**Computed values of band gaps for crystals that contain indium**

My calculations with PBE0 in VASP gave the band gaps of the 15 crystals that contain indium shown in the table. Before these calculations, I had relaxed the crystal structures with PBE. The mean atomic mass in the table is not a result of my calculations. It follows directly from the formula of each crystal.

```
crystal,band gap (eV),mean atomic mass (u)
Al5InN6 (R32),4.06,27.81
Al2InBN4 (Pmm2),2.60,29.45
Sc2AlInO6 (R3),5.94,32.77
YAl2InN4 (P3m1),3.25,39.21
Y2Sc3InN6 (C2/m),2.50,42.63
ScInCu2O4 (P-3m1),2.70,43.86
ScInN2 (P-4m2),2.93,46.95
ScInN2 (P4/mmm),2.09,46.95
MgZnIn4O8 (F-43m),3.70,48.35
NaInGeS4 (P6_3),2.84,48.38
GaIn5N6 (P3m1),1.40,60.66
InAgSeS (I2_12_12_1),1.80,83.43
In4As3P (P-43m),0.98,89.38
InTl2SbS4 (I-42m),2.27,96.70
InTl2SbS4 (P-42m),2.36,96.70
```

In general I found that a higher mean atomic mass goes together with a smaller band gap, but not in every case. I noticed at least one case that does not fit. With 48.35 u, the mean atomic mass of MgZnIn4O8 is higher than the 29.45 u of Al2InBN4, but the band gap of MgZnIn4O8 is larger, at 3.70 eV against 2.60 eV.